The following table contains calculated values: the lattice parameter a, longitudinal speed of sound and elastic constant C44 of 16 crystals with the cubic Laves structure, obtained with PET-MAD-S 1.6 in UPET.

\begin{tabular}{lrrr}
\hline
crystal & a (Å) & longitudinal speed of sound (km/s) & C44 (GPa) \\
\hline
LaMg2 & 8.7587 & 4.0 & 17.92 \\
Au2Pb & 8.0622 & 2.6 & 15.68 \\
Au2Bi & 8.0383 & 3.0 & 21.49 \\
NaAu2 & 7.8687 & 3.1 & 35.82 \\
SrPd2 & 7.8571 & 4.0 & 37.18 \\
LaPt2 & 7.8333 & 3.5 & 52.38 \\
SrPt2 & 7.8243 & 3.9 & 72.13 \\
MgAg2 & 7.7510 & 3.9 & 32.75 \\
CaPd2 & 7.6924 & 4.4 & 45.32 \\
LaRh2 & 7.6672 & 4.4 & 59.16 \\
YPt2 & 7.6385 & 4.2 & 86.67 \\
TaNb2 & 7.6141 & 4.4 & 33.95 \\
ZrAl2 & 7.4775 & 7.3 & 92.84 \\
CdPd2 & 7.4394 & 3.9 & 43.87 \\
ZrV2 & 7.3777 & 4.8 & 22.62 \\
V2W & 6.9491 & 5.2 & 70.93 \\
\hline
\end{tabular}

In general, a larger lattice parameter a goes together with a lower longitudinal speed of sound. Compare CaPd2 with CdPd2. The lattice parameter a is larger for CaPd2 (7.6924 Å, against 7.4394 Å), while the longitudinal speed of sound of CaPd2 is higher (4.4 km/s, against 3.9 km/s). Another case that does not follow the tendency concerns LaMg2 and LaPt2. LaMg2 has the larger lattice parameter a of the two (8.7587 Å compared with 7.8333 Å), whereas its longitudinal speed of sound is higher, at 4.0 km/s compared with 3.5 km/s for LaPt2. The lattice parameter a of ZrAl2, 7.4775 Å, lies close to that of CdPd2, 7.4394 Å. The longitudinal speed of sound, however, is 7.3 km/s for ZrAl2 and 3.9 km/s for CdPd2.